Calculations with PBEsol, run in FLEUR, supplied the densities of states near the Fermi level of the 11 crystals of three elements collected in the table below. Before these calculations, the crystal structures had been relaxed with a different method, PBE. One column stands apart: the mean atomic mass is read off the formula, not obtained from the calculations.

```
crystal            mean atomic mass (u)  DOS within 0.2 eV of the Fermi level (states/eV per atom)
Ga2InBi3 (P3m1)                  146.87                                                        0.1
TaNbN2 (P4/mmm)                   75.47                                                        0.4
Na2CdPb (F-43m)                   91.40                                                        0.2
Al4NiCu (P4/mmm)                  38.36                                                        0.3
Nb2CN (P4/nmm)                    52.96                                                        0.4
PdPtSi2 (P2_1/m)                  89.42                                                        0.3
CoCuSn2 (P-6m2)                   89.97                                                        0.8
Ta3Mn3Sn2 (P-6m2)                118.14                                                        0.9
Al3RuW (I4mm)                     73.17                                                        0.7
InCuO2 (P4mm)                     52.59                                                        0.4
HfWSe8 (P422)                     99.41                                                        0.3
```

The mean atomic mass and the density of states near the Fermi level show no clear connection in this table.